## Cadmium-doped crystals: maximum gap near the Fermi level and substitution energy

This table contains 18 cadmium-doped crystals. Their maximum gap near the Fermi level and substitution energy were not taken from experiment but calculated with r2SCAN in VASP.

```
crystal      crystal structure                             defect  max. gap near the Fermi level (eV)  substitution energy (eV)
SiO2                    P3_221         Cd-doped, cell of 54 atoms                                 5.1                     11.47
Sc2GaN3                 Cmc2_1         Cd-doped, cell of 36 atoms                                 1.8                      6.01
LiIO3                     P6_3         Cd-doped, cell of 30 atoms                                 3.7                      4.07
ScBiSb2Se6                   –  Cd-doped, sheet, cell of 40 atoms                                 1.1                      3.92
CaGa2O4                 spinel         Cd-doped, cell of 28 atoms                                 3.1                      3.51
PtN2                      Pa-3         Cd-doped, cell of 48 atoms                                 0.8                      2.59
RbLi2H3                  P-3m1         Cd-doped, cell of 24 atoms                                 2.1                      2.12
Sc4In3N7                  C2/m         Cd-doped, cell of 28 atoms                                 1.7                      1.91
Al3Ga4As7                  R3m         Cd-doped, cell of 42 atoms                                 1.0                      1.66
Ga5InP6                   P3m1         Cd-doped, cell of 36 atoms                                 1.2                      1.40
YCuO2                     R-3m         Cd-doped, cell of 28 atoms                                 1.4                      1.12
AlGa3SbAs3                Amm2         Cd-doped, cell of 32 atoms                                 0.6                      1.03
ZnGeO3                     R-3         Cd-doped, cell of 40 atoms                                 3.0                      1.02
NaSrIn3P4                P-43m         Cd-doped, cell of 36 atoms                                 0.4                      0.93
GaCuSe2                  I-42d         Cd-doped, cell of 40 atoms                                 0.4                      0.82
GaTlTe2                 I4/mcm         Cd-doped, cell of 32 atoms                                 0.7                      0.71
ZnInAsSe                   R3m         Cd-doped, cell of 28 atoms                                 0.6                      0.02
CuAgHgSiSe4                I-4         Cd-doped, cell of 32 atoms                                 0.2                     −0.97
```

At the upper end of the range of substitution energy lies Cd-doped SiO2 with 11.47 eV. At the lower end lies Cd-doped CuAgHgSiSe4 with −0.97 eV. Crystals with a higher substitution energy tend to have a larger maximum gap near the Fermi level as well. Against this tendency, the maximum gap near the Fermi level of Cd-doped PtN2 (0.8 eV) is smaller than that of Cd-doped ZnGeO3 (3.0 eV), even though the substitution energy of Cd-doped PtN2 (2.59 eV) is higher than that of Cd-doped ZnGeO3 (1.02 eV). A similar substitution energy does not imply a similar maximum gap near the Fermi level, as seen for Cd-doped AlGa3SbAs3 (1.03 eV, 0.6 eV) and Cd-doped ZnGeO3 (1.02 eV, 3.0 eV). The 5 crystals that contain oxygen have a mean substitution energy of 4.24 eV, the remaining ones a mean of 1.70 eV. The defect energies are calculated for neutral defects, with atoms exchanged with the pure elements.